Band gap and volume per atom of crystals of two elements

Let us work through a set of 11 crystals of two elements. Their band gap and volume per atom were calculated with the unnamed plane-wave code at the r2SCAN0 level and are listed below. The mean atomic mass listed here follows from the formula and does not depend on the calculations.

| crystal | structure | band gap (eV) | volume per atom (Å³) | mean atomic mass (u) |
|---|---|---|---|---|
| CsBr | CsCl type | 6.74 | 40.3 | 106 |
| BaS | zinc blende | 4.46 | 43.6 | 85 |
| ZrSe2 | CdI2 type | 1.84 | 25.6 | 83 |
| KI | rock salt | 5.99 | 44.1 | 83 |
| NaI | CsCl type | 4.36 | 33.0 | 75 |
| ZnSe | zinc blende | 3.40 | 22.7 | 72 |
| KBr | rock salt | 6.65 | 35.9 | 60 |
| MoS2 | R3m | 2.09 | 17.7 | 53 |
| ZrS2 | CdI2 type | 2.58 | 22.8 | 52 |
| NiO | rock salt | 4.88 | 9.1 | 37 |
| NaCl | rock salt | 7.78 | 21.8 | 29 |

In most rows, the mean atomic mass is higher when the volume per atom is larger. This is a tendency rather than a strict rule. An exception appears with KI and CsBr. Although KI has the larger volume per atom (44.1 Å³ against 40.3 Å³), its mean atomic mass of 83 u is lower than the 106 u of CsBr. Of all the crystals listed, KI has the largest volume per atom, 44.1 Å³, while NiO has the smallest, 9.1 Å³.